For 9 crystals of three elements, the densities of states near the Fermi level were calculated at the PBEsol level in VASP 6.6.1. The results are tabulated below. No calculation was needed for the mean atomic mass, which followed from the formula.

```
crystal            mean atomic mass (u)  DOS within 0.2 eV of the Fermi level (states/eV per atom)
Ta6InSn (Pm-3)                      165                                                        1.4
FeCuBr4 (Cmmm)                       73                                                        0.8
HfTaO4 (P4/mmm)                      71                                                        0.7
TaNb4N5 (R-3m)                       62                                                        0.5
AuPd3Sn2 (P-3m1)                    126                                                        0.3
CaZn2Ga2 (P4/nmm)                    62                                                        0.3
Li2CuP (Heusler)                     27                                                        0.3
Ni3IrSi4 (R3)                        60                                                        0.3
ZnIn2O4 (I4/mmm)                     51                                                        0.1
```

A higher mean atomic mass mostly went together with a higher density of states near the Fermi level. The trend did not hold for AuPd3Sn2 compared with TaNb4N5. Although AuPd3Sn2 had the higher mean atomic mass (126 u versus 62 u), its density of states near the Fermi level (0.3 states/eV per atom) was lower than that of TaNb4N5 (0.5 states/eV per atom).